This file holds density of states near the Fermi level and work function for 9 films with (001) faces. The values come from r2SCAN+rVV10 calculations run in VASP 6.6.1. Before these calculations, all structures had been relaxed with r2SCAN.

<table>
<tr><th>crystal</th><th>crystal structure</th><th>film</th><th>DOS within 0.2 eV of the Fermi level (states/eV per atom)</th><th>work function (eV)</th></tr>
<tr><td>Sr2VO4(001)</td><td>I4/mmm</td><td>6.3 Å</td><td>0.37</td><td>2.0</td></tr>
<tr><td>Sr(001)</td><td>bcc</td><td>7.0 Å</td><td>1.58</td><td>2.7</td></tr>
<tr><td>Ti3CN2(001)</td><td>I4/mmm</td><td>19.1 Å</td><td>0.34</td><td>3.0</td></tr>
<tr><td>YbSi(001)</td><td>Cmcm</td><td>9.6 Å</td><td>0.24</td><td>3.6</td></tr>
<tr><td>Mo(001)</td><td>bcc</td><td>9.4 Å</td><td>0.97</td><td>3.9</td></tr>
<tr><td>TiTa2Si3Ge3(001)</td><td>C2</td><td>6.7 Å</td><td>0.84</td><td>4.4</td></tr>
<tr><td>NiSi(001)</td><td>P2_13</td><td>6.7 Å</td><td>0.35</td><td>4.7</td></tr>
<tr><td>Pd4Se(001)</td><td>P-42_1c</td><td>11.3 Å</td><td>0.59</td><td>4.8</td></tr>
<tr><td>WP(001)</td><td>Pnma</td><td>12.5 Å</td><td>0.49</td><td>5.0</td></tr>
</table>

The work function does not follow the density of states near the Fermi level in any clear way in these data.